# Calculated band gap, effective electron mass and effective hole mass for crystals of space group Pm-3m

The table below holds band gap, effective electron mass and effective hole mass for 6 crystals of space group Pm-3m. All values were calculated with r2SCAN using VASP 6.6.1.

\begin{tabular}{lrrr}
\hline
crystal & band gap (eV) & electron mass (mₑ) & hole mass (mₑ) \\
\hline
SrSn3Te4 & 0.357 & 0.13 & 0.05 \\
MgCd3S4 & 0.703 & 0.23 & 0.49 \\
Al4PN3 & 1.227 & 0.28 & 0.44 \\
Ba3PbS4 & 2.070 & 0.24 & 0.28 \\
K3SeF & 2.949 & 0.31 & 0.93 \\
Mg4SeO3 & 4.061 & 0.29 & 0.69 \\
\hline
\end{tabular}

In most rows a larger effective electron mass goes with a larger band gap. Al4PN3 and Ba3PbS4 go against the trend. Effective electron mass: 0.28 mₑ and 0.24 mₑ. Band gap: 1.227 eV and 2.070 eV, so the band gap of Al4PN3 is smaller.